For 13 crystals of space group Pmm2 we ran PBE calculations in the unnamed code. The table shows the resulting effective electron mass, bulk modulus and Poisson's ratio.

```
crystal     electron mass (mₑ)  bulk modulus (GPa)  Poisson's ratio
KLaSn2O6                  0.19              128.51           0.2454
TaNb3N4                   0.49              318.56           0.2019
BaSrHfTiO6                0.70              134.46           0.2462
Y2Sc3In3N8                0.27              169.69           0.2453
B4SbAs2P                  0.30              127.12           0.1447
BaSrZr2O6                 0.60              140.60           0.2682
SrCaTi2O6                 0.67              100.02           0.2544
SrCaSn2O6                 0.20              125.06           0.2800
SrCaHf2O6                 0.65              135.09           0.3168
SrSn2PbO6                 0.23              123.94           0.2607
SrCaZr2O6                 0.67              116.83           0.3224
SrHgPCl                   0.30               22.14           0.2902
Al4SbAs2P                 0.25               64.93           0.2544
```

We do not see any clear link between Poisson's ratio and effective electron mass for these crystals.